The band gap, mean nearest-neighbour distance and density of crystals of space group I-42d

Calculations with AM05, carried out in VASP, give the band gap, mean nearest-neighbour distance and density of the 17 crystals of space group I-42d listed below.

| crystal | band gap (eV) | mean nearest-neighbour distance (Å) | density (g/cm³) |
|---|---|---|---|
| LiAlSe2 | 3.1 | 2.44 | 3.41 |
| ScCuS2 | 1.1 | 2.34 | 3.51 |
| CdPbAs2 | 0.0 | 2.67 | 6.52 |
| CdSnAs2 | 0.0 | 2.63 | 5.60 |
| SiSnAs2 | 0.0 | 2.50 | 5.29 |
| AlAgS2 | 1.9 | 2.33 | 3.96 |
| ZnGeP2 | 1.1 | 2.34 | 4.17 |
| GaAgTe2 | 0.3 | 2.67 | 5.96 |
| SiO2 | 5.9 | 1.62 | 2.12 |
| LiAlTe2 | 2.4 | 2.67 | 3.98 |
| Ga2GeSe | 0.3 | 2.46 | 5.08 |
| Ga2GeS | 0.7 | 2.42 | 4.60 |
| GaCuS2 | 0.9 | 2.28 | 4.46 |
| AlCuS2 | 1.8 | 2.27 | 3.53 |
| GeS2 | 2.6 | 2.24 | 3.05 |
| MgSiP2 | 1.2 | 2.32 | 2.28 |
| AgGaS2 | 1.0 | 2.35 | 4.76 |

Where the mean nearest-neighbour distance is larger, the density is mostly higher too. Against this trend, LiAlSe2 has a larger mean nearest-neighbour distance than GaCuS2 (2.44 Å and 2.28 Å), but a density that is lower, 3.41 g/cm³ as opposed to 4.46 g/cm³. Compared with measurement, band gaps from AM05 are usually too small.